Calculated defect formation energy, outward shift of the neighbours and maximum shift of a host atom for 7 point defects in crystals that contain sulfur are given in the table. The calculations used PET-MAD-S 1.6 as implemented in UPET.

```
crystal     crystal structure                                             defect  defect formation energy (eV)  mean outward shift of neighbours (Å)  max. shift of a host atom (Å)
YTlS2                    R-3m                 Y-on-Tl antisite, cell of 28 atoms                          -1.1                                -0.242                           0.25
MgCdSeS                  P3m1                 S-on-Se antisite, cell of 36 atoms                          -0.3                                -0.084                           0.11
PbSnS2                   Pmmm  Sn-on-Pb antisite (site 1 of 2), cell of 24 atoms                           0.6                                -0.041                           0.04
Zn4Te2SeS                P3m1   S-on-Te antisite (site 2 of 2), cell of 32 atoms                          -0.8                                -0.194                           0.21
MoS3                     Imma   Mo-on-S antisite (2-fold site), cell of 32 atoms                           2.4                                -0.047                           0.74
SnPb4Te3S2               R-3m   S-on-Te antisite (site 1 of 2), cell of 30 atoms                          -0.3                                -0.189                           0.26
Pb3SeS2                  Immm                Pb-on-Se antisite, cell of 30 atoms                           3.0                                 0.003                           0.09
```

Of the crystals listed, the Pb-on-Se antisite in Pb3SeS2 has the highest defect formation energy, at 3.0 eV, while the Y-on-Tl antisite in YTlS2 has the lowest, at -1.1 eV. The outward shift of the neighbours and the defect formation energy broadly rise together. Crystals with a larger outward shift of the neighbours mostly also have a higher defect formation energy. One departure from the trend: the Sn-on-Pb antisite in PbSnS2 has a larger outward shift of the neighbours than the Mo-on-S antisite in MoS3 (-0.041 Å versus -0.047 Å), while its defect formation energy is lower (0.6 eV versus 2.4 eV).

The defect energies are for neutral defects, with atoms exchanged against the pure elements.